Computed mean nearest-neighbour distance, density of states near the Fermi level and maximum atomic spin moment for crystals of space group P4/mmm that contain palladium

Using VASP with PBE, I obtained the mean nearest-neighbour distance, density of states near the Fermi level and maximum atomic spin moment of 9 crystals of space group P4/mmm that contain palladium, listed in the table below.

```
crystal      mean nearest-neighbour distance (Å)  DOS within 0.2 eV of the Fermi level (states/eV per atom)  max. spin moment of an atom (μB)
Fe4CoNi2Pd                                  2.50                                                        1.2                               2.8
NiAu2Pd                                     2.71                                                        1.2                               0.4
Fe5Co2Ni2Pd                                 2.48                                                        1.1                               2.9
Fe2PdRh                                     2.64                                                        1.1                               2.9
Fe2Co2NiPd                                  2.45                                                        0.9                               2.8
Fe3Pd2                                      2.62                                                        0.8                               3.0
MnFe2Pd3                                    2.69                                                        0.7                               3.8
Fe3Pd2Pt                                    2.69                                                        0.7                               3.0
Mn2PdPt                                     2.70                                                        0.5                               3.9
```

Mn2PdPt has the largest maximum atomic spin moment in the table, at 3.9 μB, while the smallest maximum atomic spin moment, 0.4 μB, belongs to NiAu2Pd. In general, the maximum atomic spin moment is smaller where the density of states near the Fermi level is higher, though not in every case. This does not hold for Fe5Co2Ni2Pd and Fe2Co2NiPd. Although the density of states near the Fermi level of Fe5Co2Ni2Pd is higher (1.1 states/eV per atom compared with 0.9 states/eV per atom), its maximum atomic spin moment of 2.9 μB is larger than the 2.8 μB of Fe2Co2NiPd. These calculations do not show whether all of these crystals can be made. Some of them exist only on paper.